### Table of maximum gap near the Fermi level and maximum atomic spin moment for point defects in crystals that contain magnesium

For 17 point defects in crystals that contain magnesium, the maximum gap near the Fermi level and maximum atomic spin moment listed here were obtained from calculations with PBE, carried out in Quantum ESPRESSO 7.5.

| crystal | crystal structure | defect | max. gap near the Fermi level (eV) | max. spin moment of an atom (μB) |
|---|---|---|---|---|
| RbMgF3 | cubic perovskite | Mg vacancy, cell of 34 atoms | 7.241 | 0.20 |
| MgCO3 | R-3c | 12.5% B | 4.800 | 0.16 |
| MgBe3O4 | Cm | Be vacancy (site 3 of 3), cell of 31 atoms | 4.327 | 0.42 |
| Mg3ZnO4 | R-3m | Zn vacancy, cell of 31 atoms | 3.438 | 0.22 |
| Mg2SiGeN4 | Pc | Mg-on-Ge antisite, cell of 32 atoms | 3.125 | 0.24 |
| MgZnW2O8 | P2 | Nb-doped, cell of 24 atoms | 3.049 | 0.12 |
| Mg5ZnO6 | P2/m | 8.33% N | 2.729 | 0.47 |
| MgMnF4 | Cmmm | Mg-on-Mn antisite, cell of 24 atoms | 2.539 | 4.22 |
| MgZnSi2N4 | P2_1 | 6.25% C | 2.439 | 0.34 |
| Na6MgO4 | P6_3mc | Mg vacancy, cell of 43 atoms | 2.030 | 0.51 |
| Mg2NbAlO6 | R3 | 25% Au | 1.984 | 0.42 |
| MgZnO2 | Cmmm | Mg vacancy, cell of 31 atoms | 1.945 | 0.32 |
| MgZn2O3 | Cm | Mg vacancy (site 1 of 2), cell of 23 atoms | 1.460 | 0.35 |
| LiMg6GaO8 | P4/mmm | Au-doped, cell of 32 atoms | 0.861 | 0.44 |
| MgZn5O6 | R3 | Cu-doped, cell of 24 atoms | 0.449 | 0.57 |
| MgZn3O4 | Pm-3m | Cu-doped, cell of 32 atoms | 0.344 | 0.58 |
| Mg2ZnCdO4 | Pm | Cu-doped, cell of 32 atoms | 0.227 | 0.58 |

The largest maximum gap near the Fermi level in the table belongs to the Mg vacancy in RbMgF3 (7.241 eV). The smallest is that of Cu-doped Mg2ZnCdO4 (0.227 eV). Crystals with a larger maximum gap near the Fermi level tend, on the whole, to have a smaller maximum atomic spin moment. An exception is found in the Mg-on-Mn antisite in MgMnF4 and Au-doped LiMg6GaO8. The maximum gap near the Fermi level of the Mg-on-Mn antisite in MgMnF4 is larger (2.539 eV against 0.861 eV), but its maximum atomic spin moment, at 4.22 μB, is larger than that of Au-doped LiMg6GaO8, at 0.44 μB. Mg5ZnO6 with 8.33% N and the Mg vacancy in MgZnO2 also run counter to the general trend: with 2.729 eV against 1.945 eV, Mg5ZnO6 with 8.33% N has the larger maximum gap near the Fermi level, while its maximum atomic spin moment (0.47 μB) is larger than that of the Mg vacancy in MgZnO2 (0.32 μB). A mean maximum gap near the Fermi level of 2.126 eV is found for the 13 crystals that contain oxygen, and one of 3.836 eV for all other crystals in the table.